The table lists the change in volume per atom, maximum atomic spin moment and density of states near the Fermi level of 8 platinum-doped crystals, as calculated with PBE in VASP 6.6.1.

| crystal | crystal structure | defect | change in volume (%) | max. spin moment of an atom (μB) | DOS within 0.4 eV of the Fermi level (states/eV per atom) |
|---|---|---|---|---|---|
| MnPd | CsCl type | Pt-doped, cell of 32 atoms | 0.28 | 3.9 | 0.558 |
| FeAuPd6 | P4/mmm | Pt-doped, cell of 32 atoms | -0.45 | 3.3 | 1.001 |
| FePd | R-3m | Pt-doped, cell of 32 atoms | 0.82 | 3.0 | 0.966 |
| AlFeNiRu | F-43m | Pt-doped, cell of 32 atoms | 0.54 | 2.9 | 0.796 |
| Fe3Co2Ni | P-3m1 | Pt-doped, cell of 36 atoms | 1.44 | 2.8 | 1.020 |
| FeNiB | Amm2 | Pt-doped, cell of 24 atoms | 2.84 | 2.0 | 0.819 |
| Fe | I4/mmm | Pt-doped, cell of 32 atoms | 1.74 | 1.8 | 1.306 |
| Ni | fcc | Pt-doped, cell of 27 atoms | 2.00 | 0.7 | 1.528 |

For Pt-doped MnPd, a maximum atomic spin moment of 3.9 μB is calculated, which is the largest in the table. The smallest maximum atomic spin moment is that of Pt-doped Ni, 0.7 μB. Crystals with a larger maximum atomic spin moment tend to have a smaller change in volume per atom. An exception is found for Pt-doped MnPd and Pt-doped FeAuPd6: the maximum atomic spin moment of Pt-doped MnPd is larger (3.9 μB against 3.3 μB), yet its change in volume per atom is larger (0.28 % against -0.45 %). Among the listed crystals, 3 contain palladium. Their mean maximum atomic spin moment is 3.4 μB, against 2.0 μB for the others.